Crystals of space group R3m: elastic constant C11, bulk modulus, elastic constant C33 and mean nearest-neighbour distance

The elastic constant C11, bulk modulus, elastic constant C33 and mean nearest-neighbour distance given here for 15 crystals of space group R3m are computed values. They come from PBEsol calculations carried out with the unnamed code.

```json
[
  {"crystal": "In5Sb4As", "C11 (GPa)": 77, "bulk modulus (GPa)": 44.79, "C33 (GPa)": 82.7, "mean nearest-neighbour distance (Å)": 2.7635},
  {"crystal": "Cs2TiBr3Cl3", "C11 (GPa)": 20, "bulk modulus (GPa)": 11.16, "C33 (GPa)": 20.8, "mean nearest-neighbour distance (Å)": 2.6931},
  {"crystal": "Mg2BeCd2Te5", "C11 (GPa)": 60, "bulk modulus (GPa)": 41.02, "C33 (GPa)": 74.6, "mean nearest-neighbour distance (Å)": 2.6815},
  {"crystal": "GaAlSb2", "C11 (GPa)": 98, "bulk modulus (GPa)": 52.70, "C33 (GPa)": 103.9, "mean nearest-neighbour distance (Å)": 2.6524},
  {"crystal": "In4SbP3", "C11 (GPa)": 93, "bulk modulus (GPa)": 58.09, "C33 (GPa)": 108.8, "mean nearest-neighbour distance (Å)": 2.5743},
  {"crystal": "Ti2CoCuSb2", "C11 (GPa)": 204, "bulk modulus (GPa)": 131.48, "C33 (GPa)": 209.3, "mean nearest-neighbour distance (Å)": 2.5127},
  {"crystal": "AlGa3Cd4As4S4", "C11 (GPa)": 109, "bulk modulus (GPa)": 65.20, "C33 (GPa)": 125.9, "mean nearest-neighbour distance (Å)": 2.4061},
  {"crystal": "Al4GaAsP4", "C11 (GPa)": 153, "bulk modulus (GPa)": 83.28, "C33 (GPa)": 162.5, "mean nearest-neighbour distance (Å)": 2.3728},
  {"crystal": "CuGePS", "C11 (GPa)": 143, "bulk modulus (GPa)": 88.40, "C33 (GPa)": 178.2, "mean nearest-neighbour distance (Å)": 2.2222},
  {"crystal": "CuSiAsS", "C11 (GPa)": 153, "bulk modulus (GPa)": 86.57, "C33 (GPa)": 167.9, "mean nearest-neighbour distance (Å)": 2.2157},
  {"crystal": "VWPC", "C11 (GPa)": 395, "bulk modulus (GPa)": 242.62, "C33 (GPa)": 399.2, "mean nearest-neighbour distance (Å)": 2.1736},
  {"crystal": "NbVBC", "C11 (GPa)": 495, "bulk modulus (GPa)": 278.34, "C33 (GPa)": 448.1, "mean nearest-neighbour distance (Å)": 2.1410},
  {"crystal": "MoSiC2", "C11 (GPa)": 390, "bulk modulus (GPa)": 223.66, "C33 (GPa)": 435.1, "mean nearest-neighbour distance (Å)": 1.9237},
  {"crystal": "TiSi8SnC10", "C11 (GPa)": 410, "bulk modulus (GPa)": 202.83, "C33 (GPa)": 472.9, "mean nearest-neighbour distance (Å)": 1.9010},
  {"crystal": "ZnGeN2", "C11 (GPa)": 290, "bulk modulus (GPa)": 163.13, "C33 (GPa)": 317.6, "mean nearest-neighbour distance (Å)": 1.8729}
]
```

The mean nearest-neighbour distance of In5Sb4As is the largest in this set, at 2.7635 Å. At the other end, ZnGeN2 has a mean nearest-neighbour distance of 1.8729 Å. Crystals with a higher elastic constant C33 tend to have a smaller mean nearest-neighbour distance. The trend is not strict.

NbVBC and ZnGeN2 run against this trend. NbVBC has the higher elastic constant C33 (448.1 GPa against 317.6 GPa). Yet its mean nearest-neighbour distance is larger, at 2.1410 Å against 1.8729 Å. Another exception is found for Ti2CoCuSb2 and Al4GaAsP4. The elastic constant C33 of Ti2CoCuSb2 is higher, at 209.3 GPa compared with 162.5 GPa for Al4GaAsP4. Yet the mean nearest-neighbour distance of Ti2CoCuSb2 is larger, at 2.5127 Å compared with 2.3728 Å.